### A table of bulk modulus and Young's modulus for crystals that contain lithium

Using MACE 0.3.16 at the MACE-MPA-0 level, the bulk modulus and Young's modulus were worked out for 11 crystals that contain lithium, as the table shows. The average atomic mass came from the formula alone, not from the calculations.

```
crystal      structure  bulk modulus (GPa)  mean atomic mass (u)  Young's modulus (GPa)
RbLiBi2O6           R3                  58                 60.64                     95
Li8IrO6         P6_3cm                  65                 22.92                     78
Li18SbAs5        P-62m                  36                 25.89                     70
LiCuSi2           Cmcm                  68                 31.66                     67
Li2Al2SeS3          C2                  43                 30.37                     57
Li12IBr2Cl9       C2/m                  31                 28.71                     43
Li2Al2Se3S          Pm                  34                 42.10                     42
LiAg         CsCl type                  40                 57.41                     41
LiAg2Sn       P4_2/mmc                  53                 85.35                     38
LiInSe2           P3m1                  29                 69.93                     32
Li3TaTe2Se2      F-43m                  15                 76.86                     18
```

The Young's modulus and the bulk modulus tended to go up together in this table. One exception was Li18SbAs5 compared with LiAg2Sn. Its Young's modulus was higher, at 70 GPa versus 38 GPa, but its bulk modulus, at 36 GPa, was lower than the 53 GPa of LiAg2Sn. RbLiBi2O6 and LiCuSi2 likewise went against the trend. With 95 GPa, RbLiBi2O6 had a higher Young's modulus than LiCuSi2 with 67 GPa, while the bulk modulus of RbLiBi2O6, 58 GPa, was lower than that of LiCuSi2, 68 GPa.